For 6 crystals of the NiAs type that contain tin, the phonon-limited resistivity at 300 K, electron mean free path at 300 K and density given below were obtained from PBEsol calculations carried out in the unnamed code.

| crystal | resistivity from phonons at 300 K (μΩ cm) | electron mean free path at 300 K (nm) | density (g/cm³) |
|---|---|---|---|
| IrSn | 9.61 | 12 | 13.449 |
| PtSn | 7.57 | 14 | 12.996 |
| AuSn | 11.00 | 10 | 11.621 |
| PdSn | 10.62 | 10 | 9.469 |
| NiSn | 6.11 | 15 | 8.787 |
| CuSn | 5.46 | 17 | 8.272 |

- AuSn and CuSn mark the two ends of the phonon-limited resistivity at 300 K range, at 11.00 μΩ cm and 5.46 μΩ cm respectively.
- Phonon-limited resistivity at 300 K and electron mean free path at 300 K are negatively correlated in this set: crystals whose phonon-limited resistivity at 300 K is higher mostly have a shorter electron mean free path at 300 K.
- Down the group, the phonon-limited resistivity at 300 K does not change monotonically: NiSn 6.11 μΩ cm, PdSn 10.62 μΩ cm, PtSn 7.57 μΩ cm.